Take 11 crystals of four elements. Their minimum optical phonon frequency and static permittivity, as listed below, were obtained from r2SCAN+D4 calculations in the unnamed plane-wave code.

\begin{tabular}{lrr}
\hline
crystal & min. optical phonon at Γ (cm⁻¹) & static relative permittivity \\
\hline
Al4CN2O (I-42m) & 317.6 & 9 \\
Ga4CN2O (I-42m) & 171.6 & 11 \\
Be2InCuS4 (I-42m) & 110.7 & 9 \\
LiMg2InS4 (I-42m) & 107.1 & 7 \\
KMg2InS4 (I-42m) & 89.7 & 8 \\
AlGa3As2P2 (Cm) & 69.9 & 12 \\
Al4GaAsP4 (R3m) & 60.6 & 10 \\
Mg2InAgS4 (I-42m) & 58.2 & 7 \\
SrBiIO2 (Cmcm) & 57.5 & 12 \\
La4TeSO4 (Cmmm) & 53.6 & 35 \\
MgZnCd2S4 (Pm) & 41.6 & 8 \\
\hline
\end{tabular}

Take the 4 crystals that contain oxygen as one group. Their static permittivity averages 17. Everything else averages 9. For these crystals, the minimum optical phonon frequency and the static permittivity show no clear link. Calculations like these do not tell us whether all of these crystals can be made. Some of them exist only on paper.